**Table of crystals of the Cu3Au type with their elastic constant C12, formation energy, Debye temperature and lattice parameter a**

For 6 crystals of the Cu3Au type, the table gives the elastic constant C12, formation energy, Debye temperature and lattice parameter a that PET-MAD-S 1.6 calculations in UPET yield.

| crystal | C12 (GPa) | formation energy (eV/atom) | elastic Debye temperature (K) | a (Å) |
|---|---|---|---|---|
| BaIn3 | 21 | -0.3642 | 182 | 4.992 |
| InPt3 | 147 | -0.4396 | 249 | 4.015 |
| Al3Ag | 68 | 0.0115 | 359 | 4.008 |
| HfIr3 | 162 | -0.8454 | 393 | 3.945 |
| Al3Rh | 99 | -0.5413 | 473 | 3.827 |
| TiAl3 | 61 | -0.4102 | 580 | 3.959 |

In most cases, a crystal with a higher formation energy shows a lower elastic constant C12. The tendency does not hold for InPt3 and Al3Rh. Although InPt3 has a higher formation energy (-0.4396 eV/atom against -0.5413 eV/atom), its elastic constant C12 is higher than that of Al3Rh (147 GPa against 99 GPa). Of all entries, HfIr3 has the highest elastic constant C12, at 162 GPa, and BaIn3 the lowest elastic constant C12, at 21 GPa.